# Calculated band gap and effective electron mass of crystals that contain cadmium

Values of band gap and effective electron mass are given for 12 crystals that contain cadmium. All were calculated with GLLB-SC in GPAW 26.7.0. The crystal structures were relaxed beforehand with PBEsol.

```
crystal    structure  band gap (eV)  electron mass (mₑ)
Mg3CdH2F6       C2/m           8.17                1.69
SrCdF4        P4/nmm           7.27                0.75
CdCO3           R-3c           5.25                0.60
Cd2HgF6         C2/c           4.69                0.49
Mg5Cd3S8         P-4           4.54                0.29
Mg6ZnCdO8     P4/mmm           3.07                0.32
Al2CdTe4         I-4           2.86                0.32
ZnCd6S7           Cm           2.45                0.17
Cd4SeS3           Pm           2.07                0.15
BeCdNCl         P3m1           1.61                0.27
Cd5Te4Se         I-4           1.40                0.09
SrCdSbF       P4/nmm           1.13                0.21
```

Cd5Te4Se has the smallest effective electron mass in the table, at 0.09 mₑ. The largest effective electron mass, 1.69 mₑ, is found for Mg3CdH2F6. The table shows a tendency for the effective electron mass to be larger in crystals whose band gap is larger. An exception is ZnCd6S7: its band gap is larger than that of BeCdNCl (2.45 eV against 1.61 eV), but its effective electron mass is smaller (0.17 mₑ against 0.27 mₑ). Cd4SeS3 and SrCdSbF also depart from the tendency. Cd4SeS3 has the larger band gap (2.07 eV vs. 1.13 eV) but the smaller effective electron mass (0.15 mₑ vs. 0.21 mₑ). Mean effective electron mass: 0.79 mₑ for the 4 crystals that contain fluorine, 0.28 mₑ for the rest. The calculations say nothing about whether all of these crystals can be prepared. Some are purely hypothetical.